**Calculated minimum optical phonon frequency and formation energy of crystals that contain silicon**

For 9 crystals that contain silicon, UPET calculations at the PET-MAD-S 1.6 level give the minimum optical phonon frequency and formation energy shown below.

```json
[
  {"crystal": "ZrNb3Si4", "structure": "Pmm2", "min. optical phonon at Γ (cm⁻¹)": -67, "formation energy (eV/atom)": -0.40},
  {"crystal": "CaZn2Si2", "structure": "Imm2", "min. optical phonon at Γ (cm⁻¹)": 25, "formation energy (eV/atom)": -0.24},
  {"crystal": "V5Si", "structure": "Cmmm", "min. optical phonon at Γ (cm⁻¹)": 158, "formation energy (eV/atom)": -0.27},
  {"crystal": "Nb2CuAuSi4", "structure": "P-4m2", "min. optical phonon at Γ (cm⁻¹)": 64, "formation energy (eV/atom)": -0.36},
  {"crystal": "CdSiN2", "structure": "R3m", "min. optical phonon at Γ (cm⁻¹)": 126, "formation energy (eV/atom)": -0.25},
  {"crystal": "SiSnPb", "structure": "Cm", "min. optical phonon at Γ (cm⁻¹)": 33, "formation energy (eV/atom)": 0.28},
  {"crystal": "K2SiPbTe4", "structure": "C2/m", "min. optical phonon at Γ (cm⁻¹)": 50, "formation energy (eV/atom)": -0.55},
  {"crystal": "Si3Ge", "structure": "R3m", "min. optical phonon at Γ (cm⁻¹)": 100, "formation energy (eV/atom)": 0.00},
  {"crystal": "ZrCuSi2", "structure": "P4/nmm", "min. optical phonon at Γ (cm⁻¹)": 143, "formation energy (eV/atom)": -0.55}
]
```

The highest minimum optical phonon frequency belongs to V5Si (158 cm⁻¹), the lowest to ZrNb3Si4 (−67 cm⁻¹). Formation energy and minimum optical phonon frequency are not clearly related in these data.

Imaginary frequencies are listed as negative values. Where one appears, the structure is not stable in this form.